# Lattice parameter a and shear modulus computed for crystals of space group P3m1 that contain rhodium

For 9 crystals of space group P3m1 that contain rhodium, the table gives the lattice parameter a and shear modulus as calculated in the unnamed code at the r2SCAN level.

| crystal | a (Å) | shear modulus (GPa) |
|---|---|---|
| Al2CuRh | 2.7994 | 55.18 |
| TiAl2Rh | 2.8981 | 61.39 |
| Ag2RhIr | 2.7633 | 66.63 |
| AlRh | 2.8154 | 68.87 |
| AgRh2Ru | 2.7236 | 76.56 |
| AlNiRh | 2.7172 | 88.35 |
| AgRhRu2 | 2.7139 | 96.62 |
| Cu2RhIr | 2.6587 | 99.98 |
| AgRhIr2 | 2.7331 | 102.24 |

Compared pair by pair, the crystal whose lattice parameter a is larger usually has the lower shear modulus. The tendency does not hold for AgRhIr2 and AlNiRh. Although AgRhIr2 has a larger lattice parameter a (2.7331 Å against 2.7172 Å), its shear modulus of 102.24 GPa is higher than the 88.35 GPa of AlNiRh. The lattice parameter a ranges from 2.6587 Å for Cu2RhIr to 2.8981 Å for TiAl2Rh.